**Exercise: distance to the site's neighbours and change in volume per atom for a set of point defects in crystals that contain selenium**

For this exercise, the distance to the site's neighbours and change in volume per atom of 12 point defects in crystals that contain selenium were calculated with PBE+D3(BJ), using GPAW 26.7.0, and collected in the table below.

| crystal | crystal structure | defect | mean distance to neighbours (Å) | change in volume (%) |
|---|---|---|---|---|
| ZrHfSeS3 | P3m1 | Te-doped, cell of 24 atoms | 2.863 | 2.89 |
| ZrSn3Se8 | P-3m1 | 4.17% I | 3.044 | 3.55 |
| W3MoSe6S2 | P3m1 | I-doped, cell of 36 atoms | 2.782 | 2.06 |
| SnSeS | P3m1 | Bi-doped, cell of 36 atoms | 3.098 | 0.87 |
| GaIn3Te2Se2 | P3m1 | Cd-doped, cell of 32 atoms | 2.774 | -0.97 |
| WTeSe | P3m1 | 8.33% Bi | 2.871 | -0.10 |
| ZrTiSe2S2 | P-3m1 | Bi-doped, cell of 24 atoms | 3.072 | 0.21 |
| Ga2TeSe | P6_3mc | Zn-doped, cell of 32 atoms | 2.556 | -1.39 |
| Hf4Te3Se5 | Cm | 10% P | 2.545 | -2.07 |
| Ga4Se3S | P3m1 | C-doped, cell of 32 atoms | 2.111 | -2.28 |
| Pt3Se5S | P3m1 | 5% Cl | 2.568 | 0.46 |
| W4Se7S | Pm | 14.3% Bi | 2.924 | 3.79 |

The distance to the site's neighbours was largest for Bi-doped SnSeS and smallest for C-doped Ga4Se3S, with values of 3.098 Å and 2.111 Å. The table showed a tendency for the distance to the site's neighbours to be larger in crystals whose change in volume per atom was larger.

Comparing Te-doped ZrHfSeS3 with Bi-doped ZrTiSe2S2 gave a counterexample. The change in volume per atom of Te-doped ZrHfSeS3, 2.89 %, was larger than that of Bi-doped ZrTiSe2S2, 0.21 %, whereas its distance to the site's neighbours, 2.863 Å, was smaller than the 3.072 Å found for Bi-doped ZrTiSe2S2. The 3 crystals that contain gallium had a mean distance to the site's neighbours of 2.480 Å, against 2.863 Å for the rest.